# Crystals that contain platinum and their calculated net spin moment per atom and formation energy

Listed below are the net spin moment per atom and formation energy of 14 crystals that contain platinum, as calculated in Quantum ESPRESSO with PBEsol. The mean atomic mass listed in the table is not a result of the calculations but follows directly from the chemical formula.

```
crystal      structure  net moment per atom (μB)  formation energy (eV/atom)  mean atomic mass (u)
FeCo6Pt          Fm-3m                       1.6                       0.000                 75.57
Ca2PtRhO6         C2/m                       0.1                      −1.743                 47.41
CoCu3Pt2          P3m1                       0.3                      −0.023                106.62
FeCo6Pt7          C2/m                       1.2                      −0.100                126.79
FeNi2Pt3          P2/m                       0.9                      −0.146                126.41
Mn2NiPtSb2       P-62m                       1.2                       0.026                101.19
Fe4Pt           I4/mmm                       2.2                      −0.041                 83.69
Mn5Ni4Pt3           Pm                       1.6                      −0.076                 91.23
CoNi2Pt3          P2/m                       0.7                      −0.093                126.93
Al2CoPt           P2_1                       0.2                      −0.704                 76.99
FePtB2            Amm2                       0.3                      −0.153                 68.14
MnFe3Ni5Pt3       Pmmm                       1.4                      −0.135                 91.76
Mn3CoNiPt         P4mm                       2.2                      −0.047                 79.59
VPtSi             Pnma                       0.3                      −0.684                 91.37
```

Averaged over the 4 crystals that contain manganese, the net spin moment per atom is 1.6 μB. For the others, the mean is 0.8 μB. In most cases, a larger net spin moment per atom is accompanied by a higher formation energy.

Compared with CoCu3Pt2, MnFe3Ni5Pt3 has the larger net spin moment per atom (1.4 μB against 0.3 μB) and nevertheless the lower formation energy (−0.135 eV/atom against −0.023 eV/atom), contrary to the tendency. Another case of this kind concerns Mn3CoNiPt and Mn2NiPtSb2. Of the two, Mn3CoNiPt has the larger net spin moment per atom, 2.2 μB as opposed to 1.2 μB, whereas its formation energy is lower: −0.047 eV/atom against 0.026 eV/atom for Mn2NiPtSb2.